### Band gap, ionisation energy and electron affinity of films that contain aluminium

The table lists 13 films that contain aluminium with their band gap, ionisation energy and electron affinity. Every value comes from my HSE06 calculations in VASP. All structures had been relaxed with r2SCAN first, and I used them as they were.

| crystal | crystal structure | film | band gap (eV) | ionisation energy (eV) | electron affinity (eV) |
|---|---|---|---|---|---|
| Al3GaBiAs3(11-20) | R3m | 6.2 Å | 0.578 | 5.25 | 4.7 |
| AlTlAsP(11-20) | P3m1 | 12.3 Å | 1.082 | 5.12 | 4.0 |
| Al5SbAs2P2(010) | Imm2 | 8.1 Å | 1.339 | 5.35 | 4.0 |
| Al3Sb2As(010) | Imm2 | 12.7 Å | 1.339 | 5.34 | 4.0 |
| Al4SbAsP2(11-20) | R3m | 8.1 Å | 1.586 | 5.57 | 4.0 |
| AlGa4Sb5(100) | Imm2 | 8.7 Å | 1.278 | 5.00 | 3.7 |
| GaAlAs2(11-20) | R3m | 4.0 Å | 2.480 | 5.90 | 3.4 |
| ScAl5N6(010) | C2/m | 13.2 Å | 2.052 | 5.47 | 3.4 |
| AlGa3PN3(010) | Cm | 8.3 Å | 2.296 | 5.66 | 3.4 |
| Al2In2P3N(11-20) | P3m1 | 3.8 Å | 3.010 | 6.19 | 3.2 |
| Al5GaN6(10-10) | P31m | 14.1 Å | 4.230 | 6.64 | 2.4 |
| ScAl3N4(11-20) | P3m1 | 6.4 Å | 3.673 | 5.78 | 2.1 |
| ScAlN2(110) | P4/mmm | 6.4 Å | 2.283 | 4.21 | 1.9 |

Where the ionisation energy is higher, the band gap is mostly larger as well. Compare Al5SbAs2P2(010) with ScAlN2(110). The ionisation energy of Al5SbAs2P2(010) is 5.35 eV, that of ScAlN2(110) 4.21 eV, but the band gap of Al5SbAs2P2(010), 1.339 eV, is smaller than that of ScAlN2(110), 2.283 eV. The same happens with Al3GaBiAs3(11-20) and AlGa4Sb5(100). The ionisation energy is 5.25 eV for Al3GaBiAs3(11-20) and 5.00 eV for AlGa4Sb5(100), so the ionisation energy of Al3GaBiAs3(11-20) is higher, and still the band gap of Al3GaBiAs3(11-20) (0.578 eV) is smaller than that of AlGa4Sb5(100) (1.278 eV).